## Point defects in crystals that contain boron: substitution energy, change in volume per atom and distance to the site's neighbours

For 13 point defects in crystals that contain boron, the substitution energy, change in volume per atom and distance to the site's neighbours were calculated with LDA, using VASP 6.6.1, and are given below.

```
crystal	crystal structure	defect	substitution energy (eV)	change in volume (%)	mean distance to neighbours (Å)
AlGaB2N4	P3m1	O-doped, cell of 32 atoms	-0.6	-0.19	1.43
AlB5N6	Cm	C-doped, cell of 48 atoms	4.6	0.51	1.61
BN	wurtzite	P-doped, cell of 36 atoms	7.1	5.03	1.78
B2PN	R3m	Ge-doped, cell of 28 atoms	2.5	0.64	1.95
Nb3B2	P4/mbm	P-doped, cell of 30 atoms	-0.6	1.66	2.03
MgB2	P6/mmm	Al-doped, cell of 24 atoms	2.7	7.10	2.03
AlB3As2P2	R3m	Ge-doped, cell of 32 atoms	0.5	-0.79	2.06
ScB2	P6/mmm	O-doped, cell of 24 atoms	-1.2	0.35	2.06
Al5BP2N4	P3m1	As-doped, cell of 48 atoms	0.7	0.88	2.06
In5BN6	P31m	Sn-doped, cell of 36 atoms	0.6	0.48	2.16
GaBP2	R3m	In-doped, cell of 28 atoms	1.4	2.03	2.40
W2B	I4/mcm	Ga-doped, cell of 24 atoms	2.3	2.91	2.46
Re2B	I4/mcm	Cr-doped, cell of 24 atoms	-0.7	-1.21	2.64
```

The substitution energy tended to follow the change in volume per atom. Crystals whose change in volume per atom was larger generally showed a higher substitution energy. The tendency did not hold for In-doped GaBP2 and C-doped AlB5N6. In-doped GaBP2 had a change in volume per atom of 2.03 % and a substitution energy of 1.4 eV, while C-doped AlB5N6 had 0.51 % and 4.6 eV, so the larger change in volume per atom came with the lower substitution energy. The substitution energy ranged from −1.2 eV for O-doped ScB2 to 7.1 eV for P-doped BN. Defect energies were for neutral defects, with atoms exchanged with the pure elements.